# Crystals of space group P4/mmm that contain sulfur: maximum zone-centre phonon frequency without LO shift, minimum optical phonon frequency and lattice parameter a

The table below gives calculated maximum zone-centre phonon frequency without LO shift, minimum optical phonon frequency and lattice parameter a for 10 crystals of space group P4/mmm that contain sulfur, obtained with PBE as implemented in SIESTA 5.4.2.

```
crystal	max. phonon at Γ, no LO shift (cm⁻¹)	min. optical phonon at Γ (cm⁻¹)	a (Å)
CdHgS2	242.9	45	3.924
MgHgS2	255.4	73	3.857
MgCdS2	268.6	79	3.823
Mg2SeS	268.8	107	3.832
CdZnS2	273.5	-89	3.780
Na4Cd2CS2	310.0	40	4.765
LaTiSO2	437.4	-128	4.009
Cd2Hg2SO3	475.9	-37	3.585
SrLi4S2Br2	477.2	34	4.487
YTiSO2	529.6	-165	3.891
```

There is no discernible trend connecting lattice parameter a with maximum zone-centre phonon frequency without LO shift in this set.

Negative values in the table of phonon frequencies denote imaginary frequencies, which indicate that the structure is not stable in this form.